## Gap between filled and empty levels and maximum shift of a host atom of point defects in crystals that contain sulfur

The gap between filled and empty levels and maximum shift of a host atom in this table came from PBEsol calculations run in VASP, one for each of the 7 point defects in crystals that contain sulfur.

```
crystal     crystal structure                                                      defect  gap between filled and empty levels (eV)  max. shift of a host atom (Å)
ZrSn2S6                     –  S vacancy (next to 2 Sn and 1 Zr), sheet, cell of 26 atoms                                      0.54                          0.499
Pd3Pb2S2                 R-3m           Pd-on-Pb antisite (6-fold site), cell of 28 atoms                                      0.00                          0.103
Tl8Te3SeS4               Cmm2           Se-on-Te antisite (site 2 of 2), cell of 32 atoms                                      0.00                          0.088
ZnS               zinc blende                          Zn-on-S antisite, cell of 32 atoms                                      0.00                          0.121
CdZnS2                   P3m1                           Li interstitial, cell of 37 atoms                                      0.00                          0.139
AlTlSeS                   R3m                                 S vacancy, cell of 27 atoms                                      0.00                          0.329
SiSn3S8                     –            S vacancy (site 3 of 3), sheet, cell of 23 atoms                                      0.48                          0.408
```

As a tendency rather than a strict rule, the crystals with the larger gaps between filled and empty levels also had the larger maximum shifts of a host atom.